The values of Fermi velocities in this table are calculated, not measured. They come from LDA (VWN) runs in FLEUR for 14 crystals of space group R-3m. Before these calculations, each structure had been relaxed with PBE. Mean atomic masses are taken from the formulas.

| crystal | mean atomic mass (u) | mean Fermi velocity (×10⁵ m/s) |
|---|---|---|
| LaY | 113.91 | 3.2 |
| Mg | 24.30 | 10.3 |
| EuZnSe2 | 93.82 | 1.3 |
| HfVGe2 | 93.67 | 2.7 |
| AuPt | 196.03 | 6.2 |
| HfNbGe2 | 104.16 | 3.9 |
| ZrTiN2 | 41.78 | 6.6 |
| MnPd | 80.68 | 4.5 |
| LiCu | 35.24 | 8.9 |
| InTl | 159.60 | 11.2 |
| GeSn | 95.67 | 5.4 |
| EuZnS2 | 70.37 | 1.4 |
| EuZnTe2 | 118.13 | 1.3 |
| HgAsSe2 | 108.36 | 7.0 |

These data show no clear trend of mean atomic mass with Fermi velocity. The 3 crystals that contain europium have a mean Fermi velocity of 1.3 ×10⁵ m/s. The others have a mean of 6.4 ×10⁵ m/s.